For 9 crystals of space group P-6m2, the density and formation energy were calculated with r2SCAN using the unnamed code, and the results are given in the following table.

```json
[
  {"crystal": "SiCO4", "density (g/cm³)": 2.17, "formation energy (eV/atom)": -1.7488},
  {"crystal": "Sc2CdSnO6", "density (g/cm³)": 5.25, "formation energy (eV/atom)": -2.4414},
  {"crystal": "ScCdSi", "density (g/cm³)": 5.45, "formation energy (eV/atom)": -0.2818},
  {"crystal": "TaSiC2", "density (g/cm³)": 8.21, "formation energy (eV/atom)": 0.2483},
  {"crystal": "TiAlWC", "density (g/cm³)": 8.42, "formation energy (eV/atom)": -0.5096},
  {"crystal": "CrRu3N4", "density (g/cm³)": 9.17, "formation energy (eV/atom)": 0.3584},
  {"crystal": "Ta2AsP", "density (g/cm³)": 11.73, "formation energy (eV/atom)": -0.8272},
  {"crystal": "TiW2N3", "density (g/cm³)": 12.66, "formation energy (eV/atom)": -0.8207},
  {"crystal": "Ta7NbN8", "density (g/cm³)": 14.40, "formation energy (eV/atom)": -1.2537}
]
```

The density and the formation energy did not appear to be related in any clear way for these crystals. The highest formation energy in the table was that of CrRu3N4 (0.3584 eV/atom), and the lowest was that of Sc2CdSnO6 (-2.4414 eV/atom).